Young's modulus and longitudinal speed of sound for a set of crystals of three elements

The table lists the Young's modulus and longitudinal speed of sound of 14 crystals of three elements. All values were calculated with AM05 in Quantum ESPRESSO 7.5.

| crystal | structure | Young's modulus (GPa) | longitudinal speed of sound (km/s) |
|---|---|---|---|
| CsGeI3 | cubic perovskite | 29.1 | 2.7 |
| CsGeBr3 | cubic perovskite | 34.3 | 3.1 |
| MgCdTe2 | P-4m2 | 35.6 | 3.4 |
| CsGeCl3 | cubic perovskite | 39.3 | 3.7 |
| MgCdSe2 | P-4m2 | 42.6 | 3.9 |
| BaGeO3 | Amm2 | 85.8 | 4.3 |
| VFeBi | half-Heusler | 84.5 | 4.3 |
| Li2AlPt | F-43m | 106.5 | 4.5 |
| LuYO3 | P3m1 | 126.4 | 5.1 |
| Li2AlPd | F-43m | 87.1 | 5.2 |
| ZrCoAs | half-Heusler | 231.4 | 6.1 |
| CaLiP | P-62m | 100.5 | 6.9 |
| VFeP | half-Heusler | 311.6 | 8.0 |
| TiCO4 | F-43m | 97.6 | 9.4 |

The largest value of the longitudinal speed of sound is 9.4 km/s, for TiCO4. The smallest is 2.7 km/s, for CsGeI3. The longitudinal speed of sound and the Young's modulus tend to rise together. A higher longitudinal speed of sound mostly goes with a higher Young's modulus.

One exception is TiCO4. It has a higher longitudinal speed of sound than LuYO3 (9.4 km/s against 5.1 km/s), but a lower Young's modulus (97.6 GPa against 126.4 GPa). A further exception is Li2AlPd compared with Li2AlPt. The longitudinal speed of sound of Li2AlPd is higher, 5.2 km/s compared with 4.5 km/s. Yet its Young's modulus, 87.1 GPa, is lower than the 106.5 GPa of Li2AlPt. Mean longitudinal speed of sound of the 3 crystals that contain caesium: 3.2 km/s. Mean longitudinal speed of sound of the others: 5.6 km/s.